Band gaps of crystals of space group Cmcm

This file holds band gaps for 13 crystals of space group Cmcm. The values come from rev-vdW-DF2 calculations run in Quantum ESPRESSO. The column for mean atomic mass is taken from the formula. No calculation was needed for it.

| crystal | band gap (eV) | mean atomic mass (u) |
|---|---|---|
| AlIn2N3 | 0.522 | 49.77 |
| HgS | 0.000 | 116.33 |
| CdSe | 0.000 | 95.69 |
| Ge2SbS2I3 | 0.739 | 88.98 |
| CuBiSeCl2 | 0.722 | 84.48 |
| Si2O3 | 0.722 | 20.83 |
| Ge2SbTe2I3 | 0.000 | 112.87 |
| Ge2SbSe2I3 | 0.529 | 100.71 |
| HgSe | 0.000 | 139.78 |
| Sn2O3 | 1.542 | 57.08 |
| WO2F2 | 2.616 | 50.77 |
| AlInBN3 | 1.197 | 32.44 |
| YGaBN3 | 0.621 | 35.24 |

The band gap decreases step by step down the group: Ge2SbS2I3 0.739 eV, Ge2SbSe2I3 0.529 eV, Ge2SbTe2I3 0.000 eV. Crystals with a higher mean atomic mass mostly have a smaller band gap. There are exceptions. The trend does not hold for Ge2SbS2I3 and AlIn2N3. Mean atomic mass: 88.98 u for Ge2SbS2I3, 49.77 u for AlIn2N3. Band gap: 0.739 eV for Ge2SbS2I3, 0.522 eV for AlIn2N3. So Ge2SbS2I3 has the higher mean atomic mass, but its band gap is larger. Of the crystals listed, 3 contain oxygen. On average their band gap is 1.627 eV. The other crystals average 0.433 eV.